Here you will find 6 point defects in crystals that contain sulfur with their outward shift of the neighbours, defect formation energy, maximum shift of a host atom and gap between filled and empty levels, each value calculated using PBEsol as implemented in VASP 6.6.1.

| crystal | crystal structure | defect | mean outward shift of neighbours (Å) | defect formation energy (eV) | max. shift of a host atom (Å) | gap between filled and empty levels (eV) |
|---|---|---|---|---|---|---|
| ZnCdSeS | Pmc2_1 | S-on-Se antisite, cell of 32 atoms | -0.1 | -0.23 | 0.1 | 0.97 |
| MgZnCd2S4 | P3m1 | Cd-on-Zn antisite, +0.5% biaxial strain in the (0001) plane, cell of 32 atoms | 0.1 | 0.20 | 0.2 | 1.54 |
| Cd2TeS | R3m | Te-on-S antisite, cell of 28 atoms | 0.2 | 0.34 | 0.2 | 0.13 |
| Hg3TeS2 | P3m1 | Hg-on-Te antisite, cell of 24 atoms | 0.1 | 1.26 | 0.2 | 0.00 |
| Zn4Te3S | P-43m | Te-on-Zn antisite, cell of 32 atoms | 0.3 | 2.66 | 0.7 | 0.69 |
| NaYbS2 | R-3m | Yb vacancy, cell of 27 atoms | 0.1 | 9.85 | 0.1 | 0.00 |

The defect formation energy mostly runs against the gap between filled and empty levels. Crystals whose gap between filled and empty levels is larger generally show a lower defect formation energy. There are exceptions, the Cd-on-Zn antisite in MgZnCd2S4 among them. Its gap between filled and empty levels (1.54 eV) is larger than that of the S-on-Se antisite in ZnCdSeS (0.97 eV), while its defect formation energy (0.20 eV) is higher than that of the S-on-Se antisite in ZnCdSeS (-0.23 eV).

Defect energies are given for neutral defects, with atoms exchanged with the pure elements.